The table reports gap between filled and empty levels, defect formation energy and outward shift of the neighbours for 8 point defects in crystals that contain cadmium. These values were not measured but calculated, with PBE in the unnamed code.

| crystal | crystal structure | defect | gap between filled and empty levels (eV) | defect formation energy (eV) | mean outward shift of neighbours (Å) |
|---|---|---|---|---|---|
| ZnCdSeS | P3m1 | Se-on-S antisite, cell of 36 atoms | 0.61 | 0.020 | 0.1 |
| Cd3Hg2SeS4 | R3m | Se-on-S antisite (site 3 of 4), cell of 30 atoms | 0.04 | -0.041 | 0.1 |
| HgCdSe2 | R3m | Se-on-Hg antisite, cell of 28 atoms | 0.28 | 1.633 | 0.0 |
| Cd2SnO4 | Pbam | Sn-on-Cd antisite, cell of 28 atoms | 0.03 | 0.354 | 0.0 |
| MgZnCdTe3 | P3m1 | Zn-on-Cd antisite, cell of 24 atoms | 1.00 | -0.002 | -0.1 |
| Cd4SeS3 | Pmm2 | Se vacancy, cell of 31 atoms | 1.18 | 2.615 | -0.2 |
| Cd8TeSe3S4 | Pm | Se vacancy (site 1 of 3), cell of 31 atoms | 0.43 | 2.802 | -0.3 |
| MgCd2Te2S | I-4m2 | Cd vacancy, cell of 29 atoms | 0.91 | 2.698 | -0.3 |

- Values of the defect formation energy range from -0.041 eV for the Se-on-S antisite in Cd3Hg2SeS4 to 2.802 eV for the Se vacancy in Cd8TeSe3S4.
- An inverse relation between outward shift of the neighbours and defect formation energy is seen: the crystals with a larger outward shift of the neighbours mostly show a lower defect formation energy.
- Counter to the trend, the Se-on-Hg antisite in HgCdSe2 shows a defect formation energy of 1.633 eV, which is higher than the -0.002 eV found for the Zn-on-Cd antisite in MgZnCdTe3, even though the Se-on-Hg antisite in HgCdSe2 has the larger outward shift of the neighbours (0.0 Å against -0.1 Å).

Neutral defects are assumed throughout, and atoms added or removed are taken from or given to the pure elements.